**Calculated formation energy and maximum atomic spin moment of crystals that contain cobalt**

Each row of the table is one of 10 crystals that contain cobalt, with its formation energy and maximum atomic spin moment as obtained from PBE calculations in VASP.

| crystal | formation energy (eV/atom) | max. spin moment of an atom (μB) |
|---|---|---|
| CoRu2W (P-6m2) | 0.155 | 1.36 |
| CoRh (C2/m) | 0.070 | 1.74 |
| Fe4Co3Ni (I4/mmm) | -0.020 | 2.76 |
| Fe2CoMo3C (Fd-3m) | -0.043 | 1.32 |
| Y3MnCo2 (I4_1/amd) | -0.050 | 2.99 |
| LaFe3CoB (P6/mmm) | -0.118 | 1.95 |
| VGa4Co8Ni3 (R-3m) | -0.150 | 1.26 |
| YCo9Si2 (I4_1/amd) | -0.317 | 1.12 |
| TiCo6SiGe5 (P-6m2) | -0.340 | 0.09 |
| La2AlCoO6 (P4/mmm) | -2.762 | 0.20 |

In this table, a higher formation energy mostly goes along with a larger maximum atomic spin moment. One exception is CoRu2W compared with Y3MnCo2: its formation energy is higher, 0.155 eV/atom against -0.050 eV/atom, but its maximum atomic spin moment of 1.36 μB is smaller than the 2.99 μB of Y3MnCo2. Looking at the maximum atomic spin moment column, Y3MnCo2 comes out on top with 2.99 μB and TiCo6SiGe5 at the bottom with 0.09 μB.